# Density and mean nearest-neighbour distance across crystals with the rock-salt structure

I ran 10 crystals with the rock-salt structure through ABINIT at the LDA level. The table gives their density and mean nearest-neighbour distance. I didn't calculate the mean atomic mass. It's taken from the formula of each crystal.

| crystal | mean atomic mass (u) | density (g/cm³) | mean nearest-neighbour distance (Å) |
|---|---|---|---|
| PbTe | 167.4 | 8.56 | 3.190 |
| PbSe | 143.1 | 8.62 | 3.021 |
| PbS | 119.6 | 7.96 | 2.923 |
| PbO | 111.6 | 10.99 | 2.565 |
| NbP | 61.9 | 6.61 | 2.497 |
| NbC | 52.5 | 8.02 | 2.215 |
| RbF | 52.2 | 4.26 | 2.731 |
| VN | 32.5 | 6.53 | 2.021 |
| CuH | 32.3 | 7.93 | 1.891 |
| LiH | 4.0 | 0.88 | 1.955 |

The largest mean nearest-neighbour distance in the table belongs to PbTe (3.190 Å). The smallest belongs to CuH (1.891 Å). Mean nearest-neighbour distance and mean atomic mass tend to go together. Where the mean nearest-neighbour distance is larger, the mean atomic mass is usually higher too. Compare RbF with NbP. RbF has a larger mean nearest-neighbour distance (2.731 Å against 2.497 Å). Its mean atomic mass, though, is lower: 52.2 u against 61.9 u.